For 8 crystals that contain copper we calculated the net spin moment per atom and volume per atom with r2SCAN, using VASP. The results are collected in the table below. The column for mean atomic mass requires no calculation, since it is fixed by the formula of each crystal.

```
crystal       structure  mean atomic mass (u)  net moment per atom (μB)  volume per atom (Å³)
VMnCuF6          P4_2nm                    31                       0.8                  12.4
MnCu2SnSe4        I-42m                    77                       0.6                  23.7
CuSiO3              R3c                    28                       0.2                   8.4
Al2Ni2Cu3Pt3         Pm                    95                       0.2                  13.2
Sc3AlCu2O8         R-3m                    30                       0.1                  11.3
Al2Ni2CuAg5          Pm                    77                       0.1                  15.1
Cd5CuO6            P31m                    60                       0.1                  15.5
AlNiCu3              Cm                    55                       0.1                  11.9
```

The largest volume per atom in the table is that of MnCu2SnSe4 (23.7 Å³), and the smallest is that of CuSiO3 (8.4 Å³). The mean atomic mass and the volume per atom broadly increase together across the table. This tendency is not without exceptions. Al2Ni2Cu3Pt3 has a higher mean atomic mass than Cd5CuO6 (95 u against 60 u), yet its volume per atom is smaller (13.2 Å³ against 15.5 Å³).